Calculated shear modulus and lattice parameter a of crystals of space group P-6m2

The following table gives 11 crystals of space group P-6m2 together with their shear modulus and lattice parameter a, as obtained from rVV10 calculations run in VASP.

| crystal | shear modulus (GPa) | a (Å) |
|---|---|---|
| B2PN | 39.44 | 2.93 |
| WMoSe2S2 | 34.74 | 3.28 |
| NbWS4 | 29.93 | 3.29 |
| WMoS4 | 37.68 | 3.22 |
| GePbC2 | 29.44 | 3.56 |
| NbWTe4 | 23.10 | 3.67 |
| GaBP2 | 24.54 | 3.64 |
| W3MoSe8 | 32.78 | 3.36 |
| W3MoTe8 | 28.12 | 3.61 |
| WMoSe4 | 32.14 | 3.36 |
| WMoTe4 | 27.04 | 3.60 |

- If you sort the table by shear modulus, you will find that a higher shear modulus generally means a smaller lattice parameter a.
- One exception is worth pointing out: W3MoSe8 has a higher shear modulus than NbWS4 (32.78 GPa against 29.93 GPa), but its lattice parameter a is larger, 3.36 Å compared with 3.29 Å.
- Of all the crystals in the table, B2PN has the highest shear modulus, at 39.44 GPa, and NbWTe4 the lowest shear modulus, at 23.10 GPa.
- For WMoS4 37.68 GPa, WMoSe4 32.14 GPa, WMoTe4 27.04 GPa, where one element is replaced by the next one down the same group, the shear modulus goes down at each step.
- If we separate out the 3 crystals that contain tellurium, their shear modulus averages 26.09 GPa, against 32.59 GPa for the others.